The following table gives basal-plane thermal expansion coefficient at 300 K and formation energy for 9 crystals that contain phosphorus. The values were obtained with PET-OMAD-S, as implemented in UPET.

| crystal | basal-plane thermal expansion coefficient at 300 K (×10⁻⁶/K) | formation energy (eV/atom) |
|---|---|---|
| AlB2SbP2 (P3m1) | 6.45 | −0.0073 |
| Al2AsP (R-3m) | 30.53 | −0.3019 |
| Ga2InP3 (P3m1) | 3.57 | −0.3063 |
| K4ZnAsP (R3m) | 40.96 | −0.4027 |
| GaBPN (P3m1) | 4.06 | −0.4804 |
| Al2PN (R-3m) | 16.09 | −0.5573 |
| Mg2PI (R-3m) | 16.30 | −0.8309 |
| Ca2PI (R-3m) | 10.19 | −1.4958 |
| Sr2PI (R-3m) | 12.52 | −1.5064 |

A plot of the formation energy against the basal-plane thermal expansion coefficient at 300 K would show no clear trend for this set. Among these crystals, the basal-plane thermal expansion coefficient at 300 K is largest for K4ZnAsP, at 40.96 ×10⁻⁶/K, and smallest for Ga2InP3, at 3.57 ×10⁻⁶/K.